### Table of densities of states near the Fermi level for crystals that contain tungsten

The table lists the densities of states near the Fermi level of 12 crystals that contain tungsten, calculated with revPBE in GPAW. Relaxed structures from PBE served as input for the calculations reported here. No calculation is required for the mean atomic mass, which is fixed by the formula.

\begin{tabular}{lrr}
\hline
crystal & DOS within 0.2 eV of the Fermi level (states/eV per atom) & mean atomic mass (u) \\
\hline
MnWO4 (Cmmm) & 0.3 & 50.5 \\
WO2 (rutile) & 0.3 & 71.9 \\
WSiGe (I4mm) & 0.2 & 94.9 \\
TaWC2 (R-3m) & 0.4 & 97.2 \\
HfW2N3 (P-3m1) & 0.4 & 98.0 \\
TiWSnTe6 (Cm) & 0.5 & 124.0 \\
HfVW (Imma) & 1.3 & 137.8 \\
HfWTe8 (P422) & 0.3 & 138.3 \\
AgW3 (P2/m) & 0.7 & 164.8 \\
AlPtW6 (Pm-3) & 0.4 & 165.6 \\
HfTaW (Imma) & 1.1 & 181.1 \\
PtW3 (P2/m) & 0.8 & 186.7 \\
\hline
\end{tabular}

The highest density of states near the Fermi level in the table is found for HfVW (1.3 states/eV per atom), the lowest for WSiGe (0.2 states/eV per atom). The mean atomic mass and the density of states near the Fermi level largely increase together: the higher the density of states near the Fermi level, the higher the mean atomic mass in most cases.

An exception to this tendency is TaWC2: its density of states near the Fermi level is higher than that of HfWTe8 (0.4 states/eV per atom against 0.3 states/eV per atom), yet its mean atomic mass is lower (97.2 u against 138.3 u). The 4 crystals that contain hafnium have a mean density of states near the Fermi level of 0.8 states/eV per atom, the remaining ones a mean of 0.5 states/eV per atom.